## Results for crystals that contain caesium: mean nearest-neighbour distance and band gap

Each row gives mean nearest-neighbour distance and band gap for one of 8 crystals that contain caesium. The values come from PBEsol calculations in VASP.

| crystal | structure | mean nearest-neighbour distance (Å) | band gap (eV) |
|---|---|---|---|
| CsSeO4 | I4_1/amd | 1.90 | 0.0 |
| Cs4LiNiBr8 | P4/mmm | 2.76 | 0.0 |
| Cs2AgSbI6 | P4/mmm | 3.15 | 0.0 |
| Cs4MoS4 | P-43m | 2.82 | 0.2 |
| Cs2NiO2 | I4/mmm | 2.22 | 1.0 |
| CsLuS2 | P6_3/mmc | 2.87 | 2.0 |
| CsNaI2 | P4/mmm | 3.61 | 3.0 |
| Cs2ZnSeSO6 | R3m | 1.94 | 3.7 |

No clear link between the mean nearest-neighbour distance and the band gap is seen here. The mean nearest-neighbour distance is 2.82 Å for Cs4MoS4 and 2.87 Å for CsLuS2, almost equal. The band gap, however, is 0.2 eV and 2.0 eV.